**A table of mean nearest-neighbour distance, elastic constant C44 and elastic constant C12 for crystals of space group P-6m2 that contain oxygen**

We start with 8 crystals of space group P-6m2 that contain oxygen. Their mean nearest-neighbour distance, elastic constant C44 and elastic constant C12 were calculated with MACE-MPA-0+D3(BJ) in MACE, and the table shows the results.

```
crystal,mean nearest-neighbour distance (Å),C44 (GPa),C12 (GPa)
Hf2SO,2.37,6.8,63.7
Lu2YGaO6,2.08,72.9,141.6
ScAlAg2O4,2.05,26.1,84.4
Sc2GaInO6,2.04,80.3,160.7
Sc2ZnSnO6,2.02,61.4,174.2
Lu2ScAlO6,2.00,108.1,136.8
Al2GaInO6,1.98,78.4,264.8
MgSc2SiO6,1.88,110.8,189.0
```

The mean nearest-neighbour distance is largest for Hf2SO (2.37 Å) and smallest for MgSc2SiO6 (1.88 Å). As a rule, though not without exceptions, the crystals whose mean nearest-neighbour distance is larger have a lower elastic constant C44. Not every pair follows this pattern. Compare Lu2YGaO6 and ScAlAg2O4: Lu2YGaO6 has the larger mean nearest-neighbour distance, 2.08 Å to 2.05 Å, and still its elastic constant C44, 72.9 GPa, is higher than the 26.1 GPa of ScAlAg2O4.